The table lists the Young's modulus, Poisson's ratio and longitudinal speed of sound of 18 crystals of space group Cc, calculated with SevenNet-0 in SevenNet. The mean atomic mass in the table is determined by the composition alone and is not an output of the calculations.

```
crystal	mean atomic mass (u)	Young's modulus (GPa)	Poisson's ratio	longitudinal speed of sound (km/s)
TiSiN2O	24.0	108	0.336	7.7
AlGaInN3	42.3	213	0.287	7.0
Zr2SiN4	38.1	179	0.302	6.9
WMoN2	77.0	374	0.330	6.7
Ge3Sn3N8	49.0	138	0.309	5.9
AlInO3	38.0	98	0.307	5.8
SiGeSnO6	35.0	119	0.256	5.7
Hf2SiN4	63.0	204	0.299	5.6
Hf3Ge3N8	61.8	116	0.329	4.9
GaIn2P3	65.4	74	0.301	4.7
Na4GeO3	26.6	47	0.261	4.5
TiSiP2O	30.8	37	0.306	4.3
Li2GeS3	30.4	32	0.304	4.2
SrCaInPd2	91.1	38	0.377	3.4
Al2TeSeS	58.5	33	0.223	3.3
GaIn2Sb3	110.8	35	0.342	3.2
AlGaTeSeS	67.1	32	0.227	3.1
Li2SnTe3	85.9	17	0.337	2.4
```

The longitudinal speed of sound tends to increase with the Young's modulus: crystals whose Young's modulus is higher mostly have a higher longitudinal speed of sound. Hf2SiN4 and TiSiN2O do not follow this trend. Hf2SiN4 has the higher Young's modulus (204 GPa against 108 GPa), but its longitudinal speed of sound is lower (5.6 km/s against 7.7 km/s). A mean Young's modulus of 190 GPa is found for the 7 crystals that contain nitrogen, and one of 51 GPa for the rest. Among the listed crystals, the Young's modulus is highest for WMoN2 (374 GPa) and lowest for Li2SnTe3 (17 GPa).

Calculations of this kind do not establish whether all of these crystals can be synthesized. Some of them exist only as computed structures.